**Calculated maximum atomic spin moment, Fermi velocity and density of states near the Fermi level of crystals that contain cobalt**

The table contains 10 crystals that contain cobalt. For each crystal it shows the maximum atomic spin moment, Fermi velocity and density of states near the Fermi level, calculated with PBEsol in FLEUR. The crystal structures were relaxed beforehand with a different method, PBE.

```
crystal  structure  max. spin moment of an atom (μB)  mean Fermi velocity (×10⁵ m/s)  DOS within 0.2 eV of the Fermi level (states/eV per atom)
FeCoNi2      F-43m                              2.73                             2.2                                                       1.15
CoPd     CsCl type                              2.02                             2.4                                                       1.69
CoPt     CsCl type                              1.98                             2.4                                                       1.71
FeCoPd2      F-43m                              3.05                             2.6                                                       1.05
Fe2CoPd       P2/m                              2.76                             2.7                                                       1.00
CoRu          Cmme                              1.81                             3.0                                                       1.59
Mg2Co    CdI2 type                              1.34                             3.2                                                       0.81
Co2IrRu       C2/m                              1.25                             3.3                                                       1.44
CoCu          Cmme                              1.77                             3.6                                                       0.85
Al3Co         R-3m                              0.60                             5.1                                                       0.51
```

Among these crystals, the maximum atomic spin moment ranges from 0.60 μB for Al3Co to 3.05 μB for FeCoPd2. As a rule of thumb for this table, the larger the maximum atomic spin moment, the lower the Fermi velocity. Not every pair of crystals follows it.

The tendency does not hold for Fe2CoPd and CoPt. For Fe2CoPd, the maximum atomic spin moment is 2.76 μB and the Fermi velocity is 2.7 ×10⁵ m/s. For CoPt, they are 1.98 μB and 2.4 ×10⁵ m/s. So Fe2CoPd has the larger maximum atomic spin moment but the higher Fermi velocity. The mean maximum atomic spin moment is 2.85 μB for the 3 crystals that contain iron and 1.54 μB for the crystals that do not.